### Computed lattice parameter a, Poisson's ratio and longitudinal speed of sound for a set of crystals of the Cu3Au type that contain mercury

For 10 crystals of the Cu3Au type that contain mercury, the lattice parameter a, Poisson's ratio and longitudinal speed of sound were calculated with PBEsol, using VASP, and are listed below.

```
crystal,a (Å),Poisson's ratio,longitudinal speed of sound (km/s)
Li3Hg,4.0874,0.28,2.905
Ti3Hg,4.0774,0.32,4.886
Mg3Hg,4.3553,0.32,3.625
TaHg3,4.2668,0.34,3.436
ZrHg3,4.3704,0.36,3.244
NaHg3,4.5309,0.37,1.944
LaHg3,4.6744,0.37,2.613
Ag3Hg,4.1307,0.38,3.445
HgPd3,3.9766,0.39,4.090
NiHg3,4.1711,0.43,2.828
```

The lattice parameter a and the longitudinal speed of sound tend to move in opposite directions: where the lattice parameter a is larger, the longitudinal speed of sound is mostly lower. Compared with Li3Hg, Mg3Hg has a larger lattice parameter a (4.3553 Å against 4.0874 Å) but a longitudinal speed of sound that is higher (3.625 km/s against 2.905 km/s). This pair runs against the tendency. The lattice parameter a is largest for LaHg3, at 4.6744 Å, and smallest for HgPd3, at 3.9766 Å. A similar lattice parameter a does not imply a similar longitudinal speed of sound: Li3Hg has 4.0874 Å and 2.905 km/s, Ti3Hg has 4.0774 Å and 4.886 km/s.